PBE calculations in VASP 6.6.1 give the Debye temperature, bulk modulus and shear modulus shown below for 9 crystals of space group Pm-3m.

| crystal | elastic Debye temperature (K) | bulk modulus (GPa) | shear modulus (GPa) |
|---|---|---|---|
| Nb4CN3 | 648 | 308 | 152 |
| Ca3GeP | 318 | 36 | 22 |
| Ba3PbSe4 | 197 | 38 | 21 |
| AlIn3N4 | 552 | 176 | 108 |
| MgZn3O4 | 548 | 163 | 74 |
| Na8S3O | 348 | 30 | 16 |
| Sr4Se3S | 274 | 43 | 28 |
| Na4Br3Cl | 228 | 21 | 12 |
| Zn4Se3S | 304 | 75 | 35 |

Nb4CN3 shows the highest Debye temperature here (648 K), while Ba3PbSe4 shows the lowest (197 K). Where the Debye temperature is higher, the shear modulus is usually higher too. One case against the tendency is Na8S3O versus Sr4Se3S: Debye temperature 348 K against 274 K, but shear modulus 16 GPa against 28 GPa, so the shear modulus of Na8S3O is lower.